Calculations with revTPSS, performed in VASP, provide the density of states near the Fermi level and Fermi velocity of the 11 crystals of space group Pmmm gathered in the following table. Before these calculations, the crystal structures had been relaxed with r2SCAN. The mean atomic mass simply reflects the formula of each crystal and is not a calculated result.

| crystal | mean atomic mass (u) | DOS within 0.2 eV of the Fermi level (states/eV per atom) | mean Fermi velocity (×10⁵ m/s) |
|---|---|---|---|
| NiPtRu2 | 113.98 | 1.426 | 3.0 |
| NiPtIr2 | 159.55 | 1.264 | 3.1 |
| Co2NiPt | 92.91 | 0.951 | 3.2 |
| TaCoIrRu | 133.29 | 0.820 | 3.9 |
| V2SiGe | 50.65 | 0.709 | 4.2 |
| Fe2NiPt | 91.37 | 0.637 | 4.2 |
| Ti2SiGe | 49.11 | 0.585 | 3.7 |
| ZrNbSiGe | 71.21 | 0.572 | 5.2 |
| Hf2SiGe | 114.42 | 0.446 | 4.8 |
| Ta2SiGe | 115.65 | 0.412 | 8.2 |
| NbCoAgRh | 90.65 | 0.242 | 3.8 |

At one end of the range stands NiPtRu2, with a density of states near the Fermi level of 1.426 states/eV per atom, and at the other NbCoAgRh, with 0.242 states/eV per atom. A higher density of states near the Fermi level generally goes along with a lower Fermi velocity in this set. An example of an exception is provided by ZrNbSiGe and NbCoAgRh. The density of states near the Fermi level is higher for ZrNbSiGe (0.572 states/eV per atom) than for NbCoAgRh (0.242 states/eV per atom), but the Fermi velocity is higher for ZrNbSiGe, at 5.2 ×10⁵ m/s against 3.8 ×10⁵ m/s. A second exception concerns TaCoIrRu and Ti2SiGe. Although TaCoIrRu has the higher density of states near the Fermi level (0.820 states/eV per atom against 0.585 states/eV per atom), its Fermi velocity is higher than that of Ti2SiGe (3.9 ×10⁵ m/s against 3.7 ×10⁵ m/s). Averaged over the 4 crystals that contain nickel, the density of states near the Fermi level is 1.069 states/eV per atom, while the remaining crystals average 0.541 states/eV per atom.